For each of 8 films that contain tungsten, the table gives the work function and density of states near the Fermi level, computed with BLYP using the SIESTA 5.4.2 code. Each structure had first been relaxed with PBEsol, a separate method from that used for the calculations themselves.

```
crystal        crystal structure    film  work function (eV)  DOS within 0.2 eV of the Fermi level (states/eV per atom)
Ta2WMoN4(010)                 Cm   4.6 Å                 3.0                                                        0.4
HfCoW(110)                  Fmmm   4.3 Å                 3.2                                                        1.3
W2Mo(001)                 I4/mmm  18.9 Å                 3.2                                                        0.8
TaVWSi6(110)                I4mm   4.5 Å                 3.8                                                        0.7
CoWP(010)                   Pnma   5.6 Å                 4.2                                                        0.9
AgW3(111)             Cu3Au type   6.9 Å                 4.5                                                        1.3
AlW2(001)                   Fmmm  13.1 Å                 4.8                                                        0.8
WO2(100)                  rutile   5.0 Å                 5.9                                                        0.5
```

As far as this table goes, the density of states near the Fermi level and the work function seem to be unrelated. For work function, WO2(100) sits at the upper end of the table with 5.9 eV and Ta2WMoN4(010) at the lower end with 3.0 eV.